For 9 crystals of space group P4/mmm, the minimum optical phonon frequency, maximum zone-centre phonon frequency without LO shift and volume per atom were computed at the PET-OMat-S level with UPET. The values are given in the table.

```
crystal     min. optical phonon at Γ (cm⁻¹)  max. phonon at Γ, no LO shift (cm⁻¹)  volume per atom (Å³)
KTi2AlO6                               -341                                898.72                 11.55
K2TaNbO6                               -176                                788.45                 13.20
ScVPb2O6                               -412                                704.13                 13.01
SrNiCO2                                -110                                581.08                 12.33
NbMoN2                                 -346                                421.27                 10.61
Al6CoNi4Pt                               56                                364.13                 12.40
Fe2CoSi                                 165                                349.41                 11.18
MnFe2CoNi8                              113                                280.61                 11.10
CsRbAu2                                  33                                 80.10                 39.28
```

The highest minimum optical phonon frequency in the table was found for Fe2CoSi, at 165 cm⁻¹, and the lowest for ScVPb2O6, at -412 cm⁻¹. Crystals with a higher minimum optical phonon frequency mostly showed a lower maximum zone-centre phonon frequency without LO shift. One deviation concerned KTi2AlO6 and ScVPb2O6. Although KTi2AlO6 had the higher minimum optical phonon frequency, with -341 cm⁻¹ against -412 cm⁻¹, its maximum zone-centre phonon frequency without LO shift (898.72 cm⁻¹) was higher than that of ScVPb2O6 (704.13 cm⁻¹). For the 3 crystals that contain cobalt, the mean minimum optical phonon frequency came to 111 cm⁻¹. For the remaining crystals it came to -225 cm⁻¹. The crystals KTi2AlO6 and NbMoN2 had nearly the same minimum optical phonon frequency (-341 cm⁻¹ and -346 cm⁻¹) but clearly different values of maximum zone-centre phonon frequency without LO shift (898.72 cm⁻¹ and 421.27 cm⁻¹).

Imaginary phonon frequencies were listed as negative values in the table, and their presence showed that the structure was unstable in the form considered.